Crystals of space group R-3m that contain molybdenum: maximum lasting d-shell moment, quasiparticle mass enhancement and maximum instantaneous d-shell moment

For 9 crystals of space group R-3m that contain molybdenum, maximum lasting d-shell moment, quasiparticle mass enhancement and maximum instantaneous d-shell moment were calculated with PBEsol+DMFT, using w2dynamics 1.1.5 on the bands of Quantum ESPRESSO 7.5. The results are tabulated below. Structures were relaxed beforehand with r2SCAN. The calculations assume a paramagnet at 600 K.

```
crystal    max. lasting moment of a d shell (μB)  mass enhancement  max. instantaneous moment of a d shell (μB)
Ta2W4Mo                                     0.08             1.011                                          1.7
Ta3Mo2                                      0.04             1.026                                          1.7
MoB3                                        0.00             1.044                                          1.7
Zr3Mo2                                      0.09             1.046                                          1.8
MoB2                                        0.08             1.077                                          1.7
MoGeO2                                      0.13             1.127                                          1.6
Zr2Mo2C3N                                   0.18             1.145                                          1.8
Ti3Mo2                                      0.17             1.163                                          1.7
V3Mo2                                       0.17             1.206                                          1.9
```

The largest maximum lasting d-shell moment in the table belongs to Zr2Mo2C3N (0.18 μB), the smallest to MoB3 (0.00 μB). As a rule, the maximum lasting d-shell moment is larger in crystals whose quasiparticle mass enhancement is larger.

An exception: MoB3 has a larger quasiparticle mass enhancement than Ta2W4Mo (1.044, 1.011), while its maximum lasting d-shell moment of 0.00 μB is smaller than the 0.08 μB of Ta2W4Mo. MoB3 and Zr3Mo2 have nearly the same quasiparticle mass enhancement (1.044, 1.046) but clearly different maximum lasting d-shell moment (0.00 μB, 0.09 μB).